The change in volume per atom, distance to the site's neighbours and maximum gap near the Fermi level of point defects in crystals that contain molybdenum

The table lists the change in volume per atom, distance to the site's neighbours and maximum gap near the Fermi level of 15 point defects in crystals that contain molybdenum, calculated with r2SCAN+D3(BJ) in VASP 6.6.1.

| crystal | crystal structure | defect | change in volume (%) | mean distance to neighbours (Å) | max. gap near the Fermi level (eV) |
|---|---|---|---|---|---|
| WMoTeS3 | P3m1 | Cl-doped, cell of 24 atoms | 0.76 | 2.549 | 0.257 |
| Mo2TeSe3 | P3m1 | Sc-doped, cell of 24 atoms | 1.44 | 2.724 | 0.310 |
| WMoSeS3 | Cm | Re-doped, cell of 24 atoms | -0.06 | 2.414 | 0.486 |
| MoSeS | P6_3mc | Nb-doped, cell of 24 atoms | 0.50 | 2.495 | 0.537 |
| W3MoSe6S2 | P3m1 | 16.7% Br | 0.84 | 2.652 | 0.543 |
| W3MoS8 | Pmm2 | 12.5% P | -0.83 | 2.408 | 0.550 |
| W3MoSeS7 | P3m1 | 4.76% Sb | 1.49 | 2.750 | 0.566 |
| Mo4TeSe3S4 | Pm | 12.5% Nb | 0.28 | 2.472 | 0.598 |
| MoS2 | P6_3/mmc | V-doped, cell of 24 atoms | -1.18 | 2.346 | 0.614 |
| W2Mo2Se3S5 | P3m1 | 11.1% Sb | 0.89 | 2.774 | 0.622 |
| WMo3Se5S3 | P3m1 | Sb-doped, cell of 36 atoms | 1.11 | 2.727 | 0.638 |
| Mo4Se7S | P3m1 | W-doped, cell of 36 atoms | 0.03 | 2.523 | 0.678 |
| MoSe2 | P6_3/mmc | Re-doped, cell of 24 atoms | -0.43 | 2.509 | 0.724 |
| WMoSe2S2 | R3m | Br-doped, cell of 24 atoms | 0.94 | 2.635 | 0.764 |
| Mo2SeS3 | Imm2 | W-doped, cell of 24 atoms | 0.09 | 2.473 | 0.824 |

With 0.824 eV, W-doped Mo2SeS3 shows the largest maximum gap near the Fermi level. Cl-doped WMoTeS3 shows the smallest, with 0.257 eV. Knowing the maximum gap near the Fermi level of a crystal in this table says little about its change in volume per atom. A mean maximum gap near the Fermi level of 0.388 eV is found for the 3 crystals that contain tellurium, against 0.629 eV for all others. With similar maximum gaps near the Fermi level of 0.543 eV and 0.550 eV, W3MoSe6S2 with 16.7% Br and W3MoS8 with 12.5% P still differ markedly in change in volume per atom: 0.84 % against -0.83 %.